## Computed mean nearest-neighbour distance and density of crystals of space group Cmcm that contain oxygen

In MACE 0.3.16, we ran MACE-MPA-0 calculations on 16 crystals of space group Cmcm that contain oxygen. The table holds the resulting mean nearest-neighbour distance and density. Keep in mind that the mean atomic mass is given by the formula. It is not an output of the calculations.

| crystal | mean nearest-neighbour distance (Å) | density (g/cm³) | mean atomic mass (u) |
|---|---|---|---|
| CrHO2 | 1.6138 | 4.1 | 21 |
| BaCaZr2O6 | 2.2186 | 5.2 | 46 |
| Y2HfO5 | 2.1289 | 5.7 | 55 |
| Na2TeO4 | 1.9843 | 3.5 | 34 |
| CaHf2O5 | 2.0661 | 6.7 | 60 |
| La3NbO7 | 2.1777 | 6.2 | 57 |
| FePO4 | 1.6139 | 3.7 | 25 |
| SrNiO2 | 2.1187 | 5.3 | 45 |
| BaMgSO | 2.3387 | 4.1 | 52 |
| BaCuO2 | 2.0881 | 5.7 | 58 |
| MnPO4 | 1.6094 | 3.6 | 25 |
| SrNbO3 | 2.1841 | 5.7 | 46 |
| Fe4O5 | 2.0381 | 5.2 | 34 |
| Y2ZrO5 | 2.1513 | 4.5 | 44 |
| Y2TiO5 | 2.0455 | 4.2 | 38 |
| MgNb2O5 | 1.9593 | 4.8 | 36 |

Crystals with a higher density tend to have a higher mean atomic mass as well. Fe4O5 and BaMgSO go against this tendency. The density is 5.2 g/cm³ for Fe4O5 and 4.1 g/cm³ for BaMgSO, so it is higher for Fe4O5, but the mean atomic mass of Fe4O5 is lower: 34 u compared with 52 u. Why is BaMgSO less dense than Fe4O5 when its atoms are heavier? They take up more room: 20.98 Å³ per atom for BaMgSO and 10.71 Å³ for Fe4O5. With density equal to mean atomic mass over volume per atom, this accounts for the difference. The series Y2TiO5 4.2 g/cm³, Y2ZrO5 4.5 g/cm³, Y2HfO5 5.7 g/cm³ replaces one element by the next one down its group, and each replacement raises the density.